Listed are 15 crystals of space group Amm2 that contain nitrogen with their formation energy and volume per atom, as calculated by HSE06 in the unnamed plane-wave code.

\begin{tabular}{lrr}
\hline
crystal & formation energy (eV/atom) & volume per atom (Å³) \\
\hline
ZrW2MoN2 & -0.3621 & 12.98 \\
TaWMo2N4 & -0.4768 & 10.12 \\
ZrVW2N2 & -0.5178 & 12.52 \\
ZrNbW2N2 & -0.5576 & 13.32 \\
ZrTiW2N2 & -0.6525 & 12.95 \\
Ta2WMoN4 & -0.7231 & 10.31 \\
Ga3AlN4 & -0.7446 & 11.62 \\
Ta5Mo3N8 & -0.8045 & 10.24 \\
ZrHfTiAlN & -1.0376 & 15.90 \\
Zr5HfAl2N2 & -1.0781 & 17.23 \\
Ta5V3N8 & -1.2027 & 9.76 \\
GaAl3N4 & -1.2286 & 11.07 \\
Ta5Nb3N8 & -1.2300 & 10.48 \\
Hf3Ta5N8 & -1.3599 & 10.85 \\
Zr3Ta5N8 & -1.3830 & 10.94 \\
\hline
\end{tabular}

- No clear relation between the formation energy and the volume per atom is found in this table.
- At the ends of the range of the formation energy stand ZrW2MoN2 (-0.3621 eV/atom) and Zr3Ta5N8 (-1.3830 eV/atom).
- A mean formation energy of -0.5483 eV/atom is obtained for the 6 crystals that contain tungsten, compared with -1.1188 eV/atom for the rest.